Distance to the site's neighbours and maximum gap near the Fermi level for a set of point defects in crystals that contain sulfur

For 12 point defects in crystals that contain sulfur, the distance to the site's neighbours and maximum gap near the Fermi level were computed with r2SCAN, using VASP 6.6.1. The results are given in the table.

```
crystal	crystal structure	defect	mean distance to neighbours (Å)	max. gap near the Fermi level (eV)
Mg3Zn5S8	Pm	Al-doped, cell of 32 atoms	2.302	2.9
Cd3HgS4	P-43m	Cu-doped, cell of 32 atoms	2.305	0.8
Cd3SeS2	Cmc2_1	5.56% Al	2.364	1.4
Al2Hg3S6	R3	Mg-doped, cell of 33 atoms	2.471	1.5
ZrHfS4	–	25% Ta, sheet	2.471	1.3
BeS	zinc blende	12.5% Br	2.497	2.3
ZrSeS	–	P-doped, sheet, cell of 36 atoms	2.537	1.0
Cd6SeS5	Cm	10% As	2.601	1.1
MgS	rock salt	As-doped, cell of 54 atoms	2.661	2.5
Sn3Se2S4	–	16.7% As, sheet	2.710	0.9
NaYS2	R-3m	14.3% Cd	2.839	2.6
Pb4SeS3	Pmmm	Sb-doped, cell of 32 atoms	3.083	0.2
```

The distance to the site's neighbours is largest for Sb-doped Pb4SeS3 (3.083 Å) and smallest for Al-doped Mg3Zn5S8 (2.302 Å). We see no clear trend connecting the maximum gap near the Fermi level to the distance to the site's neighbours here. Although the distance to the site's neighbours of Al-doped Mg3Zn5S8 (2.302 Å) is close to that of Cu-doped Cd3HgS4 (2.305 Å), their maximum gaps near the Fermi level differ clearly, at 2.9 eV and 0.8 eV.